Calculated change in volume per atom, distance to the site's neighbours and substitution energy of point defects in crystals that contain germanium

All values in the table were calculated with PBEsol using GPAW. They cover the change in volume per atom, distance to the site's neighbours and substitution energy of 8 point defects in crystals that contain germanium.

```
crystal,crystal structure,defect,change in volume (%),mean distance to neighbours (Å),substitution energy (eV)
WSiGe,I4mm,"Ni-doped, cell of 27 atoms",-0.240,2.633,1.2
Si4Ge3Sn,P3m1,"B-doped, cell of 32 atoms",-2.924,2.128,0.8
Si3Ge2SnC2,P3m1,"Bi-doped, cell of 32 atoms",3.800,2.553,0.5
Ge3Sn,R3m,"Sb-doped, +0.5% biaxial strain in the (0001) plane, cell of 28 atoms",1.114,2.696,0.5
Si5Ge3,P3m1,"Sb-doped, cell of 32 atoms",1.771,2.595,0.8
Si2GeN4,P2_1/m,"C-doped, cell of 28 atoms",1.217,1.846,3.3
Si3Ge2C,I-4m2,"B-doped, cell of 30 atoms",1.029,2.130,-1.0
Si3Ge5,P3m1,"As-doped, cell of 32 atoms",0.415,2.476,0.4
```

C-doped Si2GeN4 has the highest substitution energy in the table (3.3 eV), and B-doped Si3Ge2C has the lowest substitution energy (-1.0 eV). In this set, knowing the substitution energy gives no useful indication of the distance to the site's neighbours.